Calculated density and volume per atom for crystals that contain niobium

This brief covers 14 crystals that contain niobium. Their density and volume per atom were calculated with PBEsol, run in SIESTA 5.4.2. Mean atomic masses are taken from the formulae, not from the calculations. These results say nothing about whether every crystal listed can be made, and some of them exist only on paper.

| crystal | structure | density (g/cm³) | mean atomic mass (u) | volume per atom (Å³) |
|---|---|---|---|---|
| Nb2Mo2CN3 | P2/m | 8.75 | 53.97 | 10.24 |
| Ta2NbN3 | R32 | 12.88 | 82.80 | 10.68 |
| Ta2Nb2VMoN6 | P-6 | 9.93 | 64.89 | 10.85 |
| HfTiTa4Nb2C8 | P-1 | 11.61 | 77.00 | 11.02 |
| ZrNbN2 | P4/mmm | 7.86 | 53.04 | 11.21 |
| ZrHfNbN3 | I4mm | 9.92 | 67.44 | 11.29 |
| Hf3NbO8 | P2/m | 8.53 | 63.03 | 12.26 |
| NbAlCo2 | P4/mmm | 7.90 | 59.44 | 12.49 |
| KNaNb2O6 | P4/mmm | 4.56 | 34.39 | 12.52 |
| NbVW2 | Cm | 13.67 | 127.88 | 15.53 |
| Ba2NbPbO6 | P4/mmm | 7.12 | 67.08 | 15.64 |
| TiTaNbAl9 | Fmm2 | 4.99 | 47.05 | 15.66 |
| ZrTa8Nb | P-1 | 15.00 | 163.17 | 18.06 |
| TaNbSb2 | C2 | 10.26 | 129.34 | 20.93 |

ZrTa8Nb has the highest density (15.00 g/cm³), while KNaNb2O6 has the lowest density (4.56 g/cm³). On the whole, the density rises with the mean atomic mass. For Ba2NbPbO6 and Nb2Mo2CN3 the order is different: Ba2NbPbO6 has the higher mean atomic mass (67.08 u versus 53.97 u), while its density (7.12 g/cm³) is lower than that of Nb2Mo2CN3 (8.75 g/cm³). Ba2NbPbO6 is less dense than Nb2Mo2CN3 despite its heavier atoms, because they take up more room: 15.64 Å³ per atom against 10.24 Å³. Density is mean atomic mass over volume per atom, so the larger volume outweighs the extra mass. A further exception is TaNbSb2 against Ta2NbN3. TaNbSb2 has the higher mean atomic mass (129.34 u against 82.80 u), yet its density, at 10.26 g/cm³, is lower than the 12.88 g/cm³ of Ta2NbN3. Volume per atom explains it: 20.93 Å³ for TaNbSb2 against 10.68 Å³ for Ta2NbN3. As density is mean atomic mass divided by that volume, this outweighs the heavier atoms of TaNbSb2.